# Densities of states near the Fermi level: crystals that contain tellurium

This table holds calculated densities of states near the Fermi level for 7 crystals that contain tellurium. The method is LDA, and the program is SIESTA. Structure relaxation was done separately, with PBE+D3(BJ). The column with the mean atomic mass needs no calculation. The formula fixes it.

```json
[
  {"crystal": "HfTaTe2Se2", "structure": "Pm", "mean atomic mass (u)": 129, "DOS within 0.2 eV of the Fermi level (states/eV per atom)": 0.457},
  {"crystal": "SrHfTe6", "structure": "Amm2", "mean atomic mass (u)": 129, "DOS within 0.2 eV of the Fermi level (states/eV per atom)": 0.368},
  {"crystal": "In2Te3", "structure": "R-3m", "mean atomic mass (u)": 122, "DOS within 0.2 eV of the Fermi level (states/eV per atom)": 0.274},
  {"crystal": "ZrHfTe2Se2", "structure": "Pm", "mean atomic mass (u)": 114, "DOS within 0.2 eV of the Fermi level (states/eV per atom)": 0.210},
  {"crystal": "HfSiTe", "structure": "P4/nmm", "mean atomic mass (u)": 111, "DOS within 0.2 eV of the Fermi level (states/eV per atom)": 0.172},
  {"crystal": "HfTeS", "structure": "C2/m", "mean atomic mass (u)": 113, "DOS within 0.2 eV of the Fermi level (states/eV per atom)": 0.167},
  {"crystal": "Sc2Te2Se", "structure": "R-3m", "mean atomic mass (u)": 85, "DOS within 0.2 eV of the Fermi level (states/eV per atom)": 0.121}
]
```

Crystals with a higher density of states near the Fermi level mostly have a higher mean atomic mass too. HfTeS and HfSiTe are one counterexample. The density of states near the Fermi level of HfSiTe (0.172 states/eV per atom) is higher than that of HfTeS (0.167 states/eV per atom), but the mean atomic mass of HfSiTe (111 u) is lower than that of HfTeS (113 u). The density of states near the Fermi level ranges from 0.121 states/eV per atom for Sc2Te2Se up to 0.457 states/eV per atom for HfTaTe2Se2.